The table below lists the surface energy and mean nearest-neighbour distance of 9 films that contain aluminium, calculated with MEAM in LAMMPS.

```
crystal       crystal structure    film  surface energy (J/m²)  mean nearest-neighbour distance (Å)
TiAl2(010)                 Cmmm  18.2 Å                   1.93                               2.8400
AlN(11-20)             wurtzite   6.3 Å                   1.78                               1.8689
Al3Fe4(101)              I4/mmm   8.7 Å                   1.98                               2.4879
TiAl(101)                P4/mmm   9.2 Å                   1.47                               2.7907
AlNi(110)             CsCl type  12.3 Å                   1.65                               2.4901
AlNi3(311)           Cu3Au type   4.2 Å                   2.06                               2.4348
MgAl(10-10)                R-3m   5.3 Å                   0.75                               2.8977
TiAl3(100)               I4/mmm   7.7 Å                   1.50                               2.8227
AlCo2Ni(100)             I4/mmm   5.3 Å                   2.21                               2.4764
```

At the upper end of the mean nearest-neighbour distance values is MgAl(10-10) with 2.8977 Å. At the lower end is AlN(11-20) with 1.8689 Å. There is a general tendency for the surface energy to be lower in crystals whose mean nearest-neighbour distance is larger, with some departures. One departure from the trend: TiAl2(010) has a larger mean nearest-neighbour distance than TiAl(101) (2.8400 Å versus 2.7907 Å), while its surface energy is higher (1.93 J/m² versus 1.47 J/m²).